### Summary: defect formation energy and maximum shift of a host atom of point defects in crystals that contain tellurium

Using the unnamed code with r2SCAN+D3(BJ), I calculated the defect formation energy and maximum shift of a host atom of 10 point defects in crystals that contain tellurium, and these are the values.

```
crystal         crystal structure                                              defect  defect formation energy (eV)  max. shift of a host atom (Å)
TiMoTe2Se2                   P3m1  Se-on-Te antisite (next to 3 Mo), cell of 24 atoms                          −0.6                          0.044
Zr3TiTe7Se                   P3m1   Se-on-Te antisite (site 7 of 7), cell of 36 atoms                          −0.4                          0.118
CuTe                         Pmmn                        Cu vacancy, cell of 31 atoms                           0.2                          0.201
InSb3Te6                      R3m          Sb vacancy (site 3 of 3), cell of 29 atoms                           1.6                          0.207
BiSb5Te9                       Cm          Te vacancy (site 6 of 9), cell of 29 atoms                           1.7                          0.857
Bi2Sb4Te9                      Cm          Te vacancy (site 6 of 9), cell of 29 atoms                           1.8                          0.729
Bi4Te3Se3                     R3m   Se-on-Bi antisite (site 1 of 4), cell of 30 atoms                           2.2                          0.281
La4InTe3                   I4/mmm                   In interstitial, cell of 33 atoms                           2.7                          0.411
Hf3Sn3Te4Se2S6                 P3                        Hf vacancy, cell of 35 atoms                           5.4                          1.525
W2Mo2TeS7                    P3m1          Mo vacancy (site 1 of 2), cell of 35 atoms                           6.5                          0.336
```

Of all entries, the Mo vacancy in W2Mo2TeS7 shows the highest defect formation energy, at 6.5 eV, while the lowest defect formation energy belongs to the Se-on-Te antisite in TiMoTe2Se2, at −0.6 eV. Crystals with a higher defect formation energy mostly have a larger maximum shift of a host atom as well. One exception is the Mo vacancy in W2Mo2TeS7: its defect formation energy is higher than that of the Te vacancy in BiSb5Te9 (6.5 eV against 1.7 eV), yet its maximum shift of a host atom is smaller (0.336 Å against 0.857 Å).